## Volume per atom and Young's modulus of crystals that contain selenium

This table reports the volume per atom and Young's modulus of 15 crystals that contain selenium, calculated with Stillinger-Weber using LAMMPS 22 Jul 2025.

| crystal | structure | volume per atom (Å³) | Young's modulus (GPa) |
|---|---|---|---|
| Hg8Te6SeS | Amm2 | 31.767 | 42.19 |
| CdHg2Te2Se | Imm2 | 31.732 | 47.39 |
| Zn4Cd4Te7Se | P3m1 | 30.244 | 57.91 |
| Zn2Hg2SeS3 | Pmm2 | 23.125 | 62.08 |
| Zn3Hg3Te2Se3S | P31m | 26.662 | 62.63 |
| Cd4Te2SeS | Cm | 29.929 | 64.48 |
| Zn5Te4Se | Cm | 27.186 | 65.46 |
| Cd6Te2Se3S | Cm | 29.143 | 69.28 |
| Zn3Hg3TeSe2S3 | P31m | 24.881 | 73.09 |
| Zn3Te2Se | Cmc2_1 | 26.475 | 73.11 |
| Zn8Cd2Te5Se4S | Pm | 26.173 | 74.66 |
| Zn3Cd3Te2Se3S | Cm | 26.515 | 78.20 |
| Cd4TeSeS2 | Pmm2 | 27.647 | 78.37 |
| Zn2Cd2HgSeS4 | Cm | 23.456 | 87.76 |
| Zn10Te3SeS6 | P1 | 22.802 | 91.11 |

Crystals with a larger volume per atom tend to have a lower Young's modulus. This does not hold for Cd4TeSeS2 compared with Zn2Hg2SeS3. With a larger volume per atom, 27.647 Å³ versus 23.125 Å³, Cd4TeSeS2 nonetheless has a higher Young's modulus, 78.37 GPa versus 62.08 GPa. The crystals Zn2Hg2SeS3 and Zn2Cd2HgSeS4 have almost the same volume per atom, 23.125 Å³ and 23.456 Å³, but clearly different values of Young's modulus, 62.08 GPa and 87.76 GPa. A mean volume per atom of 25.752 Å³ is found for the 10 entries that contain zinc, while the remaining entries give 30.044 Å³.